For 12 crystals that contain oxygen, the table gives the band gaps that WC calculations in GPAW yield. PBEsol provides the relaxed crystal structures that these calculations start from. The formula alone fixes the mean atomic mass, so this column does not depend on the calculations.

```
crystal              band gap (eV)  mean atomic mass (u)
Ba2LaTlCu2O7 (Pmm2)          0.000                    66
Ca2NbBiO6 (P4/mmm)           0.000                    48
InCu3O2 (R-3m)               0.000                    56
HfNbSn2O6 (P4/mmm)           0.000                    60
Ba2ZrPbO6 (P4/mmm)           0.578                    67
SnO2 (rutile)                0.903                    50
ZrTiGe2O6 (P4/mmm)           1.057                    38
AlCuO2 (P6_3/mmc)            1.969                    31
LiVO3 (C2/c)                 2.426                    21
Li2O (Pn-3m)                 2.650                    10
LiTaO3 (R-3c)                3.235                    47
LiNbO3 (R-3)                 3.943                    30
```

When we move to crystals whose band gap is larger, the mean atomic mass mostly becomes lower. Compare Ba2ZrPbO6 with Ca2NbBiO6: the band gap is 0.578 eV for Ba2ZrPbO6 and 0.000 eV for Ca2NbBiO6, while the mean atomic mass is 67 u and 48 u. So the crystal with the larger band gap here has the higher mean atomic mass.

Band gaps calculated with WC are usually smaller than measured ones.